### Values of defect formation energy and maximum shift of a host atom for point defects in crystals that contain iridium

The table lists the defect formation energy and maximum shift of a host atom of 10 point defects in crystals that contain iridium, calculated with PBEsol in VASP.

| crystal | crystal structure | defect | defect formation energy (eV) | max. shift of a host atom (Å) |
|---|---|---|---|---|
| PtIrSi2 | P2_1/m | Si-on-Ir antisite, cell of 32 atoms | 2.9 | 0.222 |
| PtIrMo6 | Pm-3 | Ir-on-Pt antisite, cell of 32 atoms | 0.0 | 0.009 |
| LaIrSi3 | I4mm | Ir-on-Si antisite (5-fold site), cell of 25 atoms | −0.1 | 0.047 |
| Ir2Pb2O7 | Fd-3m | Ir interstitial, cell of 45 atoms | 5.9 | 0.962 |
| Nb3Ir | Pm-3n | C interstitial, cell of 33 atoms | 1.8 | 0.396 |
| ScIr2 | cubic Laves | Ir-on-Sc antisite, cell of 24 atoms | 1.5 | 0.173 |
| IrMoO5 | Amm2 | Ir vacancy, +1.2% biaxial strain in the (001) plane, cell of 27 atoms | 2.1 | 0.205 |
| AlIr | CsCl type | Al vacancy, cell of 31 atoms | 2.1 | 0.061 |
| TiIrSi | Pnma | Si-on-Ir antisite, cell of 24 atoms | 1.6 | 0.133 |
| Ir | fcc | O interstitial, cell of 28 atoms | 3.1 | 0.237 |

In the table, the highest defect formation energy belongs to the Ir interstitial in Ir2Pb2O7 (5.9 eV) and the lowest defect formation energy to the Ir-on-Si antisite in LaIrSi3 (−0.1 eV). On the whole, the defect formation energy rises with the maximum shift of a host atom, though not in every case. A counterexample is the C interstitial in Nb3Ir, whose maximum shift of a host atom of 0.396 Å is larger than the 0.222 Å of the Si-on-Ir antisite in PtIrSi2, while its defect formation energy, 1.8 eV, is lower than the 2.9 eV found for the Si-on-Ir antisite in PtIrSi2.